Calculated minimum direct gap and effective hole mass of crystals that contain gallium

For 11 crystals that contain gallium I ran MS2 calculations in GPAW 26.7.0. The table shows the resulting minimum direct gap and effective hole mass. The crystal structures come from a prior PBEsol relaxation. The mean atomic mass column comes straight from the chemical formula, not from the calculations.

```
crystal	structure	mean atomic mass (u)	minimum direct gap (eV)	hole mass (mₑ)
GaAlAs2	P3m1	61.6	1.2	0.21
Al2GaInSbAsP2	Pm	62.1	0.7	0.23
AlGa2As3	Cm	65.2	1.2	0.17
Ga3AlN4	P-43m	36.5	2.5	0.44
GaAlSb2	P3m1	85.1	0.5	0.13
GaAlN2	P-4m2	31.2	3.1	0.50
GaAlN2	P3m1	31.2	3.1	0.64
Ga3AlAs4	Pmm2	67.0	1.3	0.16
Ga2HgSe4	I-4	93.7	1.4	0.27
ScAlGaN3	P3m1	30.6	2.4	0.68
GaB2P3	I-4m2	30.7	1.0	0.29
```

- Of all the entries, ScAlGaN3 comes out with the largest effective hole mass (0.68 mₑ), while the smallest effective hole mass belongs to GaAlSb2 (0.13 mₑ).
- I see a tendency for a larger effective hole mass to come with a lower mean atomic mass, with a few entries that don't follow it.
- One case that doesn't fit is Ga2HgSe4 compared with AlGa2As3. The effective hole mass of Ga2HgSe4 is 0.27 mₑ and that of AlGa2As3 is 0.17 mₑ, but the mean atomic mass of Ga2HgSe4 (93.7 u) is higher than the 65.2 u of AlGa2As3.